The table below has 6 crystals that contain tungsten in it. The columns are maximum atomic spin moment and Fermi velocity. None of it is measured. It all comes from r2SCAN+rVV10 runs in VASP. We didn't relax the structures in this step. They'd been relaxed with PBEsol before.

```
crystal  structure  max. spin moment of an atom (μB)  mean Fermi velocity (×10⁵ m/s)
CrWN2        P-6m2                              1.69                            2.28
TiNi2W      P4/mmm                              0.54                            3.39
FeW3         Fm-3m                              2.44                            3.41
TaCoW2       F-43m                              1.64                            3.54
MnWAsP        P3m1                              2.55                            3.65
MnWB2         Amm2                              2.55                            4.47
```

The Fermi velocity runs from 2.28 ×10⁵ m/s for CrWN2 up to 4.47 ×10⁵ m/s for MnWB2. Now compare the Fermi velocity with the maximum atomic spin moment. A higher Fermi velocity mostly comes with a larger maximum atomic spin moment. Here's an exception. The Fermi velocity of TiNi2W, 3.39 ×10⁵ m/s, is higher than the 2.28 ×10⁵ m/s of CrWN2. Even so, the maximum atomic spin moment of TiNi2W is smaller: 0.54 μB, where CrWN2 has 1.69 μB. The Fermi velocity of TiNi2W is 3.39 ×10⁵ m/s. For FeW3 it's 3.41 ×10⁵ m/s. Almost the same. But the maximum atomic spin moment is 0.54 μB for one and 2.44 μB for the other.